The minimum direct gap, electron affinity and ionisation energy given here for 20 films that contain gallium came from PBEsol calculations run in VASP.

| crystal | crystal structure | film | minimum direct gap (eV) | electron affinity (eV) | ionisation energy (eV) |
|---|---|---|---|---|---|
| Ga3SbAs2(010) | Imm2 | 12.4 Å | 0.7 | 4.05 | 4.55 |
| AlGa4Sb5(100) | Imm2 | 8.7 Å | 0.6 | 4.04 | 4.60 |
| AlGaInBiSb4(100) | I-4 | 6.4 Å | 0.7 | 4.15 | 4.80 |
| AlGa3In2As6(10-10) | P31m | 18.4 Å | 0.7 | 4.19 | 4.87 |
| GaIn4As5(11-20) | R3m | 8.5 Å | 0.9 | 4.04 | 4.94 |
| AlGa4As5(11-20) | R3m | 8.0 Å | 1.4 | 4.13 | 5.05 |
| Ga2InSbAs2(11-20) | P3m1 | 4.2 Å | 1.5 | 3.76 | 5.05 |
| Ga3In2SbAs4(11-20) | R3m | 4.2 Å | 1.6 | 3.74 | 5.12 |
| AlGaInAs3(010) | Imm2 | 4.1 Å | 1.3 | 3.90 | 5.23 |
| Al3GaBiAs3(11-20) | R3m | 4.1 Å | 1.7 | 3.71 | 5.26 |
| Al2GaAsP2(010) | – | 12 Å, As at the surface | 1.5 | 4.29 | 5.29 |
| AlGa2AsP2(11-20) | P3m1 | 7.8 Å | 1.4 | 4.27 | 5.36 |
| Ga2SeS(100) | Pmn2_1 | 5.6 Å | 0.4 | 5.10 | 5.44 |
| Ga3AsP2(100) | Imm2 | 3.9 Å | 1.9 | 3.78 | 5.45 |
| Al2Ga2InP5(100) | I-4m2 | 3.9 Å | 1.7 | 3.82 | 5.48 |
| Ga3AlAs4(11-20) | P3m1 | 4.0 Å | 1.8 | 3.80 | 5.58 |
| Ga2AsP(11-20) | P3m1 | 3.9 Å | 1.8 | 3.84 | 5.66 |
| Al2GaN3(11-20) | P3m1 | 6.2 Å | 2.2 | 3.63 | 5.78 |
| Al3Ga2P4N(010) | Cm | 3.7 Å | 2.3 | 3.61 | 5.89 |
| TaGaO4(010) | P2/c | 16.7 Å | 3.3 | 4.34 | 7.60 |

The largest minimum direct gap in the table belonged to TaGaO4(010) (3.3 eV), the smallest to Ga2SeS(100) (0.4 eV). A larger minimum direct gap tended to go with a higher ionisation energy in this table. An example that did not follow was AlGa4As5(11-20) against Ga2SeS(100). The minimum direct gap was 1.4 eV for AlGa4As5(11-20) and 0.4 eV for Ga2SeS(100), yet the ionisation energy of AlGa4As5(11-20) (5.05 eV) was lower than that of Ga2SeS(100) (5.44 eV).